Band gaps of crystals that contain tin

The table lists the band gaps of 13 crystals that contain tin, calculated with LDA in VASP. Before these calculations, the structures had been relaxed with a different method, PBE+D3(BJ). Unlike the calculated properties, the mean atomic mass requires nothing beyond the formula.

| crystal | band gap (eV) | mean atomic mass (u) |
|---|---|---|
| Ca2CdSnF8 (P4mm) | 2.078 | 38.6 |
| HfSn2SeS5 (Cm) | 0.254 | 72.8 |
| SnSeS (P3m1) | 0.565 | 76.6 |
| PtSn2S6 (P-3m1) | 0.478 | 69.4 |
| SnPbAs2 (R3m) | 0.000 | 118.9 |
| HfSn2Se2S4 (Cm) | 0.300 | 78.0 |
| ZrSn2Se5S (P3m1) | 0.282 | 84.0 |
| ZrTi2SnTe8 (P2/m) | 0.000 | 110.5 |
| SiSnTe2S2 (Pm) | 0.000 | 77.7 |
| PtSnSe4 (P2/m) | 0.000 | 104.9 |
| HfPt2SnS8 (C2/m) | 0.439 | 78.7 |
| TiSnSe4 (P2_1/m) | 0.000 | 80.4 |
| ZrTiSn2Te8 (P2/m) | 0.000 | 116.4 |

With some exceptions, the crystals with larger band gaps are those with lower mean atomic masses. The tendency does not hold for ZrSn2Se5S and SiSnTe2S2. The band gap of ZrSn2Se5S, 0.282 eV, is larger than that of SiSnTe2S2, 0.000 eV, but its mean atomic mass, 84.0 u, is higher than the 77.7 u of SiSnTe2S2. Another exception is HfPt2SnS8. Its band gap of 0.439 eV is larger than the 0.254 eV of HfSn2SeS5, yet its mean atomic mass, 78.7 u, is higher than that of HfSn2SeS5 (72.8 u).